**Calculated band gap, electron affinity and ionisation energy for films with (11-20) faces**

The table lists band gap, electron affinity and ionisation energy for 14 films with (11-20) faces, calculated at the r2SCAN level with the unnamed code.

| crystal | crystal structure | film | band gap (eV) | electron affinity (eV) | ionisation energy (eV) |
|---|---|---|---|---|---|
| MgCN2(11-20) | P6_3/mmc | 6.5 Å | 3.88 | 1.8 | 5.665 |
| MgTiO3(11-20) | R3c | 5.1 Å | 3.74 | 3.2 | 6.949 |
| Sc2O3(11-20) | P-3m1 | 10.1 Å | 3.53 | 1.5 | 5.062 |
| Zn4SeS3(11-20) | P3m1 | 5.7 Å | 3.14 | 3.2 | 6.373 |
| MgCdSe2(11-20) | R3m | 10.8 Å | 2.35 | 3.8 | 6.194 |
| CdS(11-20) | wurtzite | 8.4 Å | 2.29 | 4.1 | 6.385 |
| BaSrO2(11-20) | R-3m | 7.6 Å | 2.16 | 0.8 | 3.012 |
| Si(11-20) | P6_3/mmc | 7.7 Å, H-capped | 1.94 | 3.1 | 5.059 |
| ZnAlInO4(11-20) | R3m | 4.9 Å | 1.77 | 4.1 | 5.858 |
| Al4GaSb5(11-20) | R3m | 4.3 Å | 1.65 | 3.7 | 5.319 |
| AlGa2AsP2(11-20) | P3m1 | 7.9 Å | 1.50 | 4.1 | 5.606 |
| HgGeS(11-20) | P3m1 | 7.1 Å | 1.36 | 4.2 | 5.515 |
| NaBiO3(11-20) | R-3 | 11.2 Å | 1.33 | 5.9 | 7.225 |
| InCdSbS(11-20) | R3m | 11.0 Å | 1.18 | 4.0 | 5.142 |

Where the band gap is larger, the electron affinity is mostly smaller. The tendency does not hold for MgTiO3(11-20) and BaSrO2(11-20). With a larger band gap (3.74 eV against 2.16 eV), MgTiO3(11-20) still has a larger electron affinity (3.2 eV against 0.8 eV). Another counterexample comes from CdS(11-20), whose band gap (2.29 eV) is larger than that of Al4GaSb5(11-20) (1.65 eV). Its electron affinity, however, is larger, at 4.1 eV versus 3.7 eV for Al4GaSb5(11-20). The electron affinity of NaBiO3(11-20), 5.9 eV, is the largest electron affinity listed, while that of BaSrO2(11-20), 0.8 eV, is the smallest electron affinity.